**Calculated band gaps of crystals of space group P-4m2**

For 13 crystals of space group P-4m2 we calculated the band gaps with revPBE, using GPAW, and collected the results in the table below. The atomic positions and cell shapes were taken from a prior relaxation with PBE. Unlike the other columns, the mean atomic mass does not come from the calculations but from the formula of each crystal.

```
crystal      band gap (eV)  mean atomic mass (u)
GaInSb2               0.00                   107
Ga4BiSb3              0.00                   107
Ga4Sb3As              0.00                    90
ScZnTlC2              0.00                    68
InBAs2                0.00                    69
Sc2Cu3Ru3C2           0.00                    61
InAlSb2               0.35                    96
Zr3HfSe8              0.39                    90
HfGeO4                1.01                    53
Zn2SeS                1.60                    60
HfSnO4                1.84                    60
HfSiO4                2.31                    45
ZrHfO4                4.12                    56
```

Down one group of the periodic table, with everything else unchanged, the band gap does not follow a single direction: HfSiO4 2.31 eV, HfGeO4 1.01 eV, HfSnO4 1.84 eV. As a rule, the mean atomic mass is lower where the band gap is larger. This is a tendency, not a strict law. InAlSb2 and ScZnTlC2 are an example where the tendency fails: the band gap of InAlSb2 is larger (0.35 eV against 0.00 eV), and still its mean atomic mass, 96 u, is higher than the 68 u found for ScZnTlC2. Of the crystals in the table, 4 contain oxygen. Their band gap averages 2.32 eV, while the other crystals average 0.26 eV.